## Crystals of four elements: density and mean nearest-neighbour distance

For 10 crystals of four elements, the density and mean nearest-neighbour distance were calculated with PBE, using GPAW. The values are given in the table below. The mean atomic mass in the table is not a result of the calculations but follows from the formula.

| crystal | density (g/cm³) | mean nearest-neighbour distance (Å) | mean atomic mass (u) |
|---|---|---|---|
| TiZn2GeO6 (R3) | 5.6 | 1.9192 | 35 |
| Li2NbVS6 (R3) | 3.1 | 2.3037 | 35 |
| WMo2TeO12 (I4mm) | 5.2 | 1.8568 | 43 |
| AlFe2BiO6 (R3) | 6.5 | 1.9907 | 44 |
| La2YScO6 (P3m1) | 5.7 | 2.2610 | 51 |
| LaTiSeO2 (P4/mmm) | 6.0 | 2.2961 | 60 |
| BaHf2SnO6 (Pmm2) | 7.9 | 2.1816 | 71 |
| Sn2Te2SeS (Pm) | 5.4 | 2.7754 | 101 |
| Ta7WCN5 (Amm2) | 15.2 | 2.1723 | 109 |
| MgZrIr6Si4 (P6/mmm) | 12.0 | 2.5442 | 115 |

As a rule, the crystals with the higher mean atomic mass are also those with the higher density. Sn2Te2SeS and AlFe2BiO6 run against this tendency. Although Sn2Te2SeS has the higher mean atomic mass (101 u, compared with 44 u for AlFe2BiO6), its density of 5.4 g/cm³ is lower than the 6.5 g/cm³ of AlFe2BiO6.

Sn2Te2SeS is the less dense of the two although its atoms are heavier. This is explained by the larger volume per atom of Sn2Te2SeS, 30.9 Å³ against 11.3 Å³ for AlFe2BiO6. Since density is the mean atomic mass divided by the volume per atom, the larger volume outweighs the larger mass. The highest density in the table is found for Ta7WCN5 (15.2 g/cm³), the lowest for Li2NbVS6 (3.1 g/cm³).